### Table of density and volume per atom for crystals of space group P2/m

The density and volume per atom of 12 crystals of space group P2/m are tabulated below. I obtained them from calculations with SevenNet-l3i5, carried out in SevenNet. Mean atomic mass is fixed by the formula, so it is not a result of these calculations.

| crystal | density (g/cm³) | mean atomic mass (u) | volume per atom (Å³) |
|---|---|---|---|
| ZnHgPb6Te8 | 7.60 | 158 | 34.533 |
| ZnHgPb6Se8 | 7.50 | 134 | 29.640 |
| ZnHgPb6S8 | 6.70 | 110 | 27.360 |
| TaMo5 | 11.28 | 110 | 16.215 |
| CrNiPdPt | 12.59 | 103 | 13.588 |
| GaInTeSe | 6.00 | 98 | 27.055 |
| NiMo | 9.65 | 77 | 13.302 |
| RbYMg4Sb4 | 4.15 | 76 | 30.357 |
| AlCu2Ag | 7.66 | 65 | 14.189 |
| LiSn | 5.00 | 63 | 20.848 |
| HfGeSn2O8 | 7.15 | 51 | 11.935 |
| HfSiSn2O8 | 6.93 | 48 | 11.419 |

In general, a larger volume per atom goes with a higher mean atomic mass in this set, with some exceptions. I find that RbYMg4Sb4 and TaMo5 break the tendency. RbYMg4Sb4 has the larger volume per atom (30.357 Å³ to 16.215 Å³), while its mean atomic mass, 76 u, is lower than that of TaMo5, 110 u. LiSn and CrNiPdPt do not follow the tendency either. With 20.848 Å³ against 13.588 Å³, LiSn has the larger volume per atom, but its mean atomic mass is lower, at 63 u compared with 103 u for CrNiPdPt.